Computed transverse speed of sound and formation energy for a set of crystals of space group P2_1

Here the calculated transverse speed of sound and formation energy are shown for 15 crystals of space group P2_1. The values come from PET-OMat-S calculations carried out in UPET 0.3.1. The mean atomic mass in the table is not a result of the calculations. It follows directly from the chemical formula.

| crystal | mean atomic mass (u) | transverse speed of sound (km/s) | formation energy (eV/atom) |
|---|---|---|---|
| AlGaInN3 | 42 | 4.061 | −0.6380 |
| NiRuSi2 | 54 | 3.559 | −0.5883 |
| Al2CoNi | 43 | 3.478 | −0.5222 |
| Mn2AlP | 42 | 4.004 | −0.4179 |
| RbBiP2Se6 | 83 | 1.081 | −0.4098 |
| Al2CoCu | 44 | 3.418 | −0.3708 |
| Pd2Sb2PCl | 87 | 1.697 | −0.3661 |
| NaBiP2Se6 | 77 | 1.360 | −0.3549 |
| Ga3AsPN | 55 | 3.314 | −0.3159 |
| Pd2Sb2PBr | 95 | 1.824 | −0.2971 |
| Ni2Sb2PCl | 71 | 2.210 | −0.2495 |
| Pd2Sb2PI | 102 | 1.826 | −0.2182 |
| CuAgPdSn | 99 | 1.700 | −0.1794 |
| Mn2AlSb | 65 | 2.471 | −0.0184 |
| SiGe | 50 | 3.357 | 0.0167 |

The two ends of the transverse speed of sound column are AlGaInN3, whose value of 4.061 km/s is the highest, and RbBiP2Se6, whose value of 1.081 km/s is the lowest. The mean atomic mass mostly runs against the transverse speed of sound, so that a higher transverse speed of sound tends to come with a lower mean atomic mass. This does not hold for Pd2Sb2PI and RbBiP2Se6. Although Pd2Sb2PI has the higher transverse speed of sound of the two (1.826 km/s against 1.081 km/s), its mean atomic mass is higher, at 102 u against 83 u. Taken together, the 5 crystals in the table that contain aluminium have a mean transverse speed of sound of 3.486 km/s. For the other crystals, the mean is 2.193 km/s. A steady rise in the transverse speed of sound is seen in the series Pd2Sb2PCl 1.697 km/s, Pd2Sb2PBr 1.824 km/s, Pd2Sb2PI 1.826 km/s, where one element is replaced by the next one down its group.